### Data set on point defects in crystals that contain germanium: change in volume per atom and distance to the site's neighbours

This section reports the change in volume per atom and distance to the site's neighbours of 13 point defects in crystals that contain germanium. The values were calculated with the unnamed code, using PBEsol.

| crystal | crystal structure | defect | change in volume (%) | mean distance to neighbours (Å) |
|---|---|---|---|---|
| Al6Ge5 | R-3c | Si-doped, cell of 44 atoms | -0.2 | 2.537 |
| W4Si5Ge3 | Cm | Zr-doped, cell of 36 atoms | 1.5 | 2.711 |
| Ag2GeS3 | Cmc2_1 | B-doped, cell of 36 atoms | -3.6 | 1.947 |
| Si5Ge3 | R3m | 5% As | 0.4 | 2.468 |
| Ti4Si3Ge | Fmmm | Zr-doped, cell of 32 atoms | 1.5 | 2.819 |
| Si3GeC2 | Cmc2_1 | P-doped, cell of 24 atoms | -0.9 | 2.272 |
| GeSn3O8 | C2/m | Sb-doped, cell of 48 atoms | 1.0 | 2.019 |
| Ge7Sn | R3m | Sb-doped, cell of 32 atoms | 2.2 | 2.667 |
| Ge5Sn2Pb3 | R3m | 25% Bi | 2.7 | 2.786 |
| ZrTiSi2Ge2 | C2 | 8.33% Al | 0.6 | 2.804 |
| Si3Ge6SnPb2 | P31m | Ga-doped, cell of 36 atoms | -2.4 | 2.423 |
| Pd2Pt2Si3Ge | Pm | 8.33% Bi, −1.6% biaxial strain in the (001) plane | 3.2 | 2.830 |
| Si3Ge6Sn | Cm | B-doped, cell of 30 atoms | -3.1 | 2.098 |

The smallest change in volume per atom was calculated for B-doped Ag2GeS3, -3.6 %, whereas Pd2Pt2Si3Ge with 8.33% Bi reaches the largest change in volume per atom in the set, 3.2 %. When the crystals are compared in pairs, the one with the larger change in volume per atom usually also has the larger distance to the site's neighbours. This does not hold for Sb-doped GeSn3O8 compared with Si-doped Al6Ge5. With a larger change in volume per atom, 1.0 % versus -0.2 %, Sb-doped GeSn3O8 nonetheless has a smaller distance to the site's neighbours, 2.019 Å versus 2.537 Å.